**Calculated volume per atom and formation energy for crystals of three elements**

Below you will find volume per atom and formation energy of 8 crystals of three elements. The numbers come from MACE-MPA-0 calculations run in MACE 0.3.16.

| crystal | structure | volume per atom (Å³) | formation energy (eV/atom) |
|---|---|---|---|
| Sr2CaS3 | P-3m1 | 26.30 | -2.1454 |
| Al6CoCu | P-6m2 | 14.61 | -0.1610 |
| Sc3In2N5 | R3m | 15.27 | -0.9594 |
| Al2PN | R-3m | 11.84 | -0.5104 |
| Hf3SnO8 | Immm | 12.74 | -3.2184 |
| Ti2Sn3O10 | Cmm2 | 11.79 | -2.3407 |
| ZrIn2N3 | Immm | 13.22 | -0.2845 |
| GaIn2N3 | Immm | 11.94 | 0.2012 |

The highest formation energy in the table belongs to GaIn2N3, at 0.2012 eV/atom, and the lowest to Hf3SnO8, at -3.2184 eV/atom. There is no obvious pattern connecting volume per atom with formation energy in the table.